What follows is a table of 16 elemental crystals together with their volume per atom and bulk modulus, each value calculated with PBEsol in GPAW 26.7.0.

| crystal | structure | volume per atom (Å³) | bulk modulus (GPa) |
|---|---|---|---|
| Rb | fcc | 86.658 | 2.9 |
| Ba | I4/mmm | 58.570 | 9.4 |
| Pb | diamond | 40.725 | 31.3 |
| Te | P4/mmm | 30.987 | 59.5 |
| Y | fcc | 30.768 | 42.1 |
| Pb | fcc | 29.856 | 48.1 |
| Lu | fcc | 27.138 | 47.4 |
| Sn | fcc | 26.427 | 55.9 |
| Au | fcc | 17.232 | 173.0 |
| Ti | fcc | 16.648 | 117.2 |
| Si | Pm-3m | 15.911 | 109.6 |
| Pt | fcc | 15.053 | 284.7 |
| Re | fcc | 14.599 | 391.6 |
| Rh | fcc | 13.619 | 291.0 |
| Ru | fcc | 13.367 | 338.8 |
| C | Ia-3 | 5.509 | 411.4 |

The highest bulk modulus in this set belongs to C (411.4 GPa), and the lowest bulk modulus belongs to Rb (2.9 GPa). In general, a higher bulk modulus goes along with a smaller volume per atom in these crystals, with some exceptions. A counterexample appears with Te and Lu: with 59.5 GPa against 47.4 GPa, Te has the higher bulk modulus, and still its volume per atom is larger, at 30.987 Å³ compared with 27.138 Å³.